Volume per atom and formation energy for a set of crystals that contain caesium

The volume per atom and formation energy given here for 20 crystals that contain caesium came from MACE-MPA-0 calculations run in MACE 0.3.16. The mean atomic mass was worked out from the formula and was not part of the computed results.

\begin{tabular}{lrrrr}
\hline
crystal & structure & volume per atom (Å³) & mean atomic mass (u) & formation energy (eV/atom) \\
\hline
CsGeI3 & Pnma & 44.1 & 117 & -0.986 \\
Cs2LiAlI6 & P4/mmm & 41.9 & 106 & -1.205 \\
CsBa2AsCl2 & P-6m2 & 39.3 & 92 & -1.761 \\
CsTlCl3 & Fm-3m & 36.5 & 89 & -1.449 \\
Cs2SiAs2 & Ibam & 35.7 & 89 & -0.473 \\
CsAu3Se2 & P-3m1 & 34.0 & 147 & -0.489 \\
Cs2InAuCl6 & Pmn2\_1 & 33.5 & 79 & -1.358 \\
CsNa2Sb & Heusler & 33.0 & 75 & -0.369 \\
CsRbPtCl6 & F-43m & 32.6 & 70 & -1.378 \\
Cs2HgO2 & I4/mmm & 29.4 & 100 & -1.136 \\
CsAgO & I4/mmm & 28.2 & 86 & -0.870 \\
Cs2Y2S3O & Pm & 27.3 & 69 & -2.016 \\
CsMn2P2 & I4/mmm & 21.5 & 61 & -0.539 \\
Cs3Zr3Cu2AuN6 & C222 & 21.1 & 72 & -0.413 \\
CsNdO2 & I4\_1/amd & 20.9 & 77 & -2.312 \\
CsKINO8 & I-4m2 & 20.8 & 37 & -0.675 \\
CsNbO3 & Amm2 & 20.2 & 55 & -2.470 \\
CsRbKScH6 & F-43m & 19.9 & 31 & -0.337 \\
CsCa2Nb3O10 & P4/mmm & 15.3 & 41 & -2.851 \\
CsLiNb2O6 & P4/mmm & 13.6 & 42 & -2.391 \\
\hline
\end{tabular}

The volume per atom ranged from 13.6 Å³ for CsLiNb2O6 to 44.1 Å³ for CsGeI3. A higher mean atomic mass tended to go with a larger volume per atom in this table. Not every pair followed it. CsAu3Se2 had a higher mean atomic mass than CsBa2AsCl2 (147 u against 92 u), but a volume per atom of 34.0 Å³, which was smaller than the 39.3 Å³ of CsBa2AsCl2. Averaged over the 3 crystals that contain niobium, the volume per atom was 16.4 Å³. For the remaining crystals the mean was 30.6 Å³. These calculations did not show whether all of these crystals can be made, and some of them exist only on paper.